For 6 crystals that contain antimony we tabulate the density of states near the Fermi level and Fermi velocity. These are computed results, obtained with LAK using VASP. Structural relaxation was carried out earlier with PBEsol and not repeated for these calculations. Bear in mind that the mean atomic mass is a property of the formula alone and not an output of the calculations.

| crystal | structure | DOS within 0.2 eV of the Fermi level (states/eV per atom) | mean atomic mass (u) | mean Fermi velocity (×10⁵ m/s) |
|---|---|---|---|---|
| SbTe3 | R3m | 0.56 | 126 | 8.3 |
| GaSb | R-3m | 0.47 | 96 | 14.0 |
| NiSb | NiAs type | 0.41 | 90 | 7.6 |
| AuSbTe2 | P3m1 | 0.30 | 143 | 4.5 |
| BSbN2 | P3m1 | 0.22 | 40 | 4.7 |
| ZnSiSb2 | R3m | 0.16 | 84 | 4.6 |

As a general trend, a crystal with a higher Fermi velocity tends to have a higher density of states near the Fermi level too. One case running against this is GaSb, whose Fermi velocity (14.0 ×10⁵ m/s) exceeds that of SbTe3 (8.3 ×10⁵ m/s) while its density of states near the Fermi level (0.47 states/eV per atom) is lower than that of SbTe3 (0.56 states/eV per atom). The Fermi velocity ranges from 4.5 ×10⁵ m/s for AuSbTe2 up to 14.0 ×10⁵ m/s for GaSb.